**Results for point defects in crystals that contain indium: maximum gap near the Fermi level and defect formation energy**

The table lists 10 point defects in crystals that contain indium with their maximum gap near the Fermi level and defect formation energy. We calculated these values with PBE, using Quantum ESPRESSO 7.5.

| crystal | crystal structure | defect | max. gap near the Fermi level (eV) | defect formation energy (eV) |
|---|---|---|---|---|
| YGaIn2O6 | R3 | Ga interstitial, cell of 41 atoms | 1.187 | 3.629 |
| AlGa3In4N8 | P-4 | Al-on-In antisite (site 1 of 3), cell of 32 atoms | 0.616 | −2.695 |
| AlGaIn2N4 | Pm | Al-on-In antisite (site 2 of 2), cell of 32 atoms | 0.907 | −3.032 |
| YSc3In2N6 | Pmm2 | N interstitial, cell of 25 atoms | 0.531 | 2.389 |
| ScInN2 | Amm2 | In vacancy (site 3 of 3), cell of 23 atoms | 0.891 | 4.107 |
| AlGaIn2O6 | P-6m2 | Ga-on-In antisite, cell of 30 atoms | 1.534 | −0.282 |
| ScInCdO4 | R3m | Sc interstitial, cell of 29 atoms | 1.496 | −1.612 |
| GaIn3O6 | R3 | In vacancy (site 3 of 3), cell of 39 atoms | 0.851 | 8.064 |
| KInS2 | R-3m | K vacancy, cell of 27 atoms | 1.922 | 3.040 |
| InAs | zinc blende | As vacancy, cell of 31 atoms | 0.411 | 2.559 |

Among these crystals, the defect formation energy is highest for the In vacancy in GaIn3O6 (8.064 eV). It is lowest for the Al-on-In antisite in AlGaIn2N4 (−3.032 eV). No systematic dependence of the defect formation energy on the maximum gap near the Fermi level appears in these data. The Al-on-In antisite in AlGaIn2N4 and the In vacancy in ScInN2 have nearly the same maximum gap near the Fermi level, at 0.907 eV and 0.891 eV. Their defect formation energies differ clearly, at −3.032 eV and 4.107 eV.